For 14 crystals that contain lead, the maximum zone-centre phonon frequency without LO shift and minimum optical phonon frequency were calculated with MACE-MPA-0 using MACE, and the results are given below. The mean atomic mass is not a calculated result but follows from the formula.

```json
[
  {"crystal": "SiSn2Pb", "structure": "R3m", "mean atomic mass (u)": 118.18, "max. phonon at Γ, no LO shift (cm⁻¹)": 262.31, "min. optical phonon at Γ (cm⁻¹)": 30},
  {"crystal": "Zn3PbS4", "structure": "R3m", "mean atomic mass (u)": 66.45, "max. phonon at Γ, no LO shift (cm⁻¹)": 315.82, "min. optical phonon at Γ (cm⁻¹)": 14},
  {"crystal": "Pb6C5", "structure": "C2/m", "mean atomic mass (u)": 118.48, "max. phonon at Γ, no LO shift (cm⁻¹)": 355.07, "min. optical phonon at Γ (cm⁻¹)": 44},
  {"crystal": "TaPbO3", "structure": "cubic perovskite", "mean atomic mass (u)": 87.23, "max. phonon at Γ, no LO shift (cm⁻¹)": 399.23, "min. optical phonon at Γ (cm⁻¹)": 66},
  {"crystal": "BaAu2PbO4", "structure": "C2/m", "mean atomic mass (u)": 100.31, "max. phonon at Γ, no LO shift (cm⁻¹)": 478.44, "min. optical phonon at Γ (cm⁻¹)": 39},
  {"crystal": "Ag2PbO2", "structure": "I4_1/amd", "mean atomic mass (u)": 90.99, "max. phonon at Γ, no LO shift (cm⁻¹)": 522.79, "min. optical phonon at Γ (cm⁻¹)": -189},
  {"crystal": "CoPb2N2", "structure": "I4/mmm", "mean atomic mass (u)": 100.27, "max. phonon at Γ, no LO shift (cm⁻¹)": 565.11, "min. optical phonon at Γ (cm⁻¹)": -99},
  {"crystal": "SrSn2PbO6", "structure": "I-42m", "mean atomic mass (u)": 62.82, "max. phonon at Γ, no LO shift (cm⁻¹)": 670.82, "min. optical phonon at Γ (cm⁻¹)": -97},
  {"crystal": "SrSc2PbO6", "structure": "R32", "mean atomic mass (u)": 48.07, "max. phonon at Γ, no LO shift (cm⁻¹)": 683.18, "min. optical phonon at Γ (cm⁻¹)": -132},
  {"crystal": "MgMoPb2O6", "structure": "C2/m", "mean atomic mass (u)": 63.06, "max. phonon at Γ, no LO shift (cm⁻¹)": 739.23, "min. optical phonon at Γ (cm⁻¹)": -31},
  {"crystal": "SrHfTiPbO6", "structure": "Pmmm", "mean atomic mass (u)": 61.72, "max. phonon at Γ, no LO shift (cm⁻¹)": 772.24, "min. optical phonon at Γ (cm⁻¹)": -241},
  {"crystal": "ZrSn2PbO6", "structure": "Fm-3m", "mean atomic mass (u)": 63.18, "max. phonon at Γ, no LO shift (cm⁻¹)": 780.99, "min. optical phonon at Γ (cm⁻¹)": -232},
  {"crystal": "LaNbPb2O6", "structure": "Amm2", "mean atomic mass (u)": 74.22, "max. phonon at Γ, no LO shift (cm⁻¹)": 783.79, "min. optical phonon at Γ (cm⁻¹)": 34},
  {"crystal": "CaPbC2O6", "structure": "R-3", "mean atomic mass (u)": 36.73, "max. phonon at Γ, no LO shift (cm⁻¹)": 1392.38, "min. optical phonon at Γ (cm⁻¹)": 45}
]
```

Crystals with a higher maximum zone-centre phonon frequency without LO shift mostly have a lower mean atomic mass, though not without exception. Compare CoPb2N2 and Zn3PbS4: the maximum zone-centre phonon frequency without LO shift is 565.11 cm⁻¹ for CoPb2N2 and 315.82 cm⁻¹ for Zn3PbS4, yet the mean atomic mass of CoPb2N2, 100.27 u, is higher than that of Zn3PbS4, 66.45 u. Another counterexample is found in LaNbPb2O6 and SrSn2PbO6. With 783.79 cm⁻¹, LaNbPb2O6 has a higher maximum zone-centre phonon frequency without LO shift than SrSn2PbO6 with 670.82 cm⁻¹, while its mean atomic mass (74.22 u) is higher than that of SrSn2PbO6 (62.82 u). The maximum zone-centre phonon frequency without LO shift ranges from 262.31 cm⁻¹ for SiSn2Pb to 1392.38 cm⁻¹ for CaPbC2O6. The mean maximum zone-centre phonon frequency without LO shift is 722.31 cm⁻¹ among the 10 crystals that contain oxygen and 374.58 cm⁻¹ among the others.

Negative values in the phonon table denote imaginary frequencies. An imaginary frequency means the structure is not stable in this form.